# Crystals of space group P4/mmm, density of states near the Fermi level and density

Calculated values, SCAN in VASP: density of states near the Fermi level and density for 10 crystals of space group P4/mmm, one row per crystal.

| crystal | DOS within 0.2 eV of the Fermi level (states/eV per atom) | density (g/cm³) |
|---|---|---|
| GaInSe2 | 0.373 | 6.192 |
| CaCuO2 | 0.171 | 4.833 |
| TiTaCo6 | 0.676 | 10.745 |
| Hf3TiN4 | 0.343 | 12.089 |
| KCu4O3 | 0.594 | 5.314 |
| GaInTe2 | 0.411 | 6.604 |
| AuPt | 0.710 | 20.496 |
| PdRh | 1.592 | 12.307 |
| GaInS2 | 0.334 | 5.132 |
| ZrHfSi2 | 0.223 | 7.077 |

I get the lowest density of states near the Fermi level for CaCuO2 (0.171 states/eV per atom) and the highest density of states near the Fermi level for PdRh (1.592 states/eV per atom). I see a tendency for the density to be higher where the density of states near the Fermi level is higher. Compare KCu4O3 and Hf3TiN4. The density of states near the Fermi level of KCu4O3 is higher (0.594 states/eV per atom against 0.343 states/eV per atom), and still its density is lower (5.314 g/cm³ against 12.089 g/cm³). There is one more case of this kind. Although the density of states near the Fermi level of GaInSe2 (0.373 states/eV per atom) is higher than that of ZrHfSi2 (0.223 states/eV per atom), the density of GaInSe2 is lower, 6.192 g/cm³ compared with 7.077 g/cm³ for ZrHfSi2. Replacing one element by the next in its group, GaInS2 0.334 states/eV per atom, GaInSe2 0.373 states/eV per atom, GaInTe2 0.411 states/eV per atom, raises the density of states near the Fermi level each time.